### A table of electron affinity, ionisation energy and minimum direct gap for films with (100) faces

Below are the electron affinity, ionisation energy and minimum direct gap of 8 films with (100) faces. They come from PBEsol calculations in SIESTA. The structures come from an earlier relaxation with r2SCAN.

\begin{tabular}{lrrrrr}
\hline
crystal & crystal structure & film & electron affinity (eV) & ionisation energy (eV) & minimum direct gap (eV) \\
\hline
GeO2(100) & rutile & 6.6 Å & 6.0 & 8.3 & 2.32 \\
HfO2(100) & Pca2\_1 & 10.4 Å & 2.9 & 7.0 & 4.10 \\
Ca3H2I4(100) & I4/mmm & 13.4 Å & 3.4 & 5.8 & 2.41 \\
Sc2GeTe4(100) & I-4m2 & 5.8 Å & 4.2 & 4.9 & 1.19 \\
Mg5ZnO6(100) & C2/m & 19.0 Å & 1.4 & 4.9 & 3.67 \\
SiC(100) & Pmma & 9.0 Å & 4.1 & 4.4 & 0.30 \\
Mg4ZnO5(100) & C2/m & 12.9 Å & 3.8 & 4.0 & 0.24 \\
La2BiN(100) & P4/nmm & 9.5 Å & 2.1 & 2.7 & 0.53 \\
\hline
\end{tabular}

In most cases, a larger minimum direct gap goes with a higher ionisation energy. Mg5ZnO6(100) and GeO2(100) go against this trend. The minimum direct gap of Mg5ZnO6(100) is larger (3.67 eV against 2.32 eV). Yet its ionisation energy is lower: 4.9 eV against 8.3 eV. The largest minimum direct gap in the table belongs to HfO2(100) (4.10 eV). The smallest minimum direct gap belongs to Mg4ZnO5(100) (0.24 eV).